Table of mean nearest-neighbour distance and density for crystals of space group Imm2

This table covers 13 crystals of space group Imm2. For each crystal it gives mean nearest-neighbour distance and density, as calculated with revPBE in SIESTA.

| crystal | mean nearest-neighbour distance (Å) | density (g/cm³) |
|---|---|---|
| BaSrRu2O6 | 2.1447 | 6.60 |
| ScTaNb2Mn2 | 2.6751 | 8.64 |
| CoNiRuSi6 | 2.3559 | 5.09 |
| TaNb3P4 | 2.5526 | 7.48 |
| Zn3Cd2TeSe4 | 2.6276 | 4.99 |
| Zr3HfTiN5 | 2.2460 | 8.03 |
| TaNbSb2 | 2.8277 | 9.78 |
| TaNbP2 | 2.5452 | 8.65 |
| Al3SbAs2 | 2.5396 | 3.71 |
| SiC | 1.8057 | 3.06 |
| Ta3CN2 | 2.1060 | 13.58 |
| TaNbN2 | 2.2326 | 11.34 |
| SiSn | 2.5808 | 4.27 |

At 13.58 g/cm³, Ta3CN2 has the highest density in the table. At the other end stands SiC, with 3.06 g/cm³. In this table the density and the mean nearest-neighbour distance show no clear relation. Crystals that contain tantalum number 6. Their density averages 9.91 g/cm³. The rest average 5.11 g/cm³.